We calculate the density of states near the Fermi level, layer spacing and work function of 6 sheets that contain tellurium with PBE+D3(BJ), running VASP, and collect the results in this table.

| crystal | form | DOS within 0.2 eV of the Fermi level (states/eV per atom) | layer spacing (Å) | work function (eV) |
|---|---|---|---|---|
| In2Te3 | parallel, Te over a deeper Te | 0.4 | 9.397 | 5.2 |
| Sc2Te2Se | 3 layers | 0.1 | 9.720 | 5.1 |
| ZrTe2 | turned 180°, Te over Te | 0.3 | 7.357 | 4.8 |
| HfTe2 | parallel, Te over Te | 0.3 | 7.370 | 4.7 |
| FeTe | 3 layers | 0.6 | 6.369 | 4.3 |
| Ce2TeI2 | parallel, I over I | 2.6 | 11.720 | 3.8 |

At 11.720 Å, the layer spacing of Ce2TeI2 is the largest in the table. FeTe sits at the other end with 6.369 Å. The layer spacing and the density of states near the Fermi level show no clear relation in this table.